Here we give the formation energy and lattice parameter c of 6 crystals of space group R32 that contain tin. The values come from PBE calculations in the unnamed code. The calculations do not give the mean atomic mass. We obtain it from the formula.

```
crystal    mean atomic mass (u)  formation energy (eV/atom)  c (Å)
SrTi2SnO6                 39.81                      -2.666  13.60
GeSnO3                    47.87                      -1.138  14.11
Zn5Sn                     74.27                       0.091  18.32
Cd5Sn                    113.46                       0.046  16.82
In5Sn                    115.47                       0.022  16.25
Hg5Sn                    186.94                       0.049  15.91
```

The lattice parameter c is largest for Zn5Sn (18.32 Å) and smallest for SrTi2SnO6 (13.60 Å). As a rule, the formation energy is higher where the lattice parameter c is larger. The rule does not always hold. Among the departures from this tendency is Cd5Sn. Its lattice parameter c of 16.82 Å exceeds the 15.91 Å of Hg5Sn, whereas its formation energy (0.046 eV/atom) is lower than the 0.049 eV/atom found for Hg5Sn. The lattice parameter c decreases steadily along Zn5Sn 18.32 Å, Cd5Sn 16.82 Å, Hg5Sn 15.91 Å. Here one element goes down a group of the periodic table.